This table holds calculated values, not measured ones: the distance to the site's neighbours and change in volume per atom of 14 point defects in crystals that contain nitrogen, obtained with PET-OMAD-S in UPET.

| crystal | crystal structure | defect | mean distance to neighbours (Å) | change in volume (%) |
|---|---|---|---|---|
| Zr3HfCN3 | P3m1 | 8.33% O | 2.42 | 0.05 |
| WN | wurtzite | O-doped, cell of 36 atoms | 2.09 | -0.19 |
| ZrHfCN | P3m1 | S-doped, cell of 36 atoms | 2.45 | 2.47 |
| GaIn3N4 | P-42m | 16.7% Pb, +0.75% biaxial strain in the (001) plane | 2.22 | 1.78 |
| VN | NiAs type | 25% S | 2.35 | 11.96 |
| ZrN | NiAs type | Ti-doped, cell of 36 atoms | 2.22 | -1.08 |
| Zr2Ti3N5 | I4/mmm | 10% C | 2.22 | 0.83 |
| Sc3GaN4 | R-3m | 25% S | 2.56 | 13.57 |
| TaNb4N5 | P-6m2 | 25% Bi | 2.68 | 10.34 |
| GaAlN2 | P-4m2 | 12.5% Ge | 1.89 | -0.12 |
| TaW2N3 | P-6m2 | 5.56% O | 2.33 | 0.88 |
| AlGa2N3 | P6_3mc | Si-doped, cell of 48 atoms | 1.79 | -0.90 |
| WMoN2 | Pmm2 | C-doped, cell of 32 atoms | 2.17 | 0.12 |
| Hf4CN3 | C2/m | 12.5% Zr | 2.29 | 0.45 |

I find the largest distance to the site's neighbours for TaNb4N5 with 25% Bi, 2.68 Å, and the smallest for Si-doped AlGa2N3, 1.79 Å. A larger distance to the site's neighbours usually goes with a larger change in volume per atom here. Compare Zr3HfCN3 with 8.33% O with GaIn3N4 with 16.7% Pb. Although Zr3HfCN3 with 8.33% O has the larger distance to the site's neighbours, 2.42 Å against 2.22 Å, its change in volume per atom of 0.05 % is smaller than that of GaIn3N4 with 16.7% Pb, 1.78 %.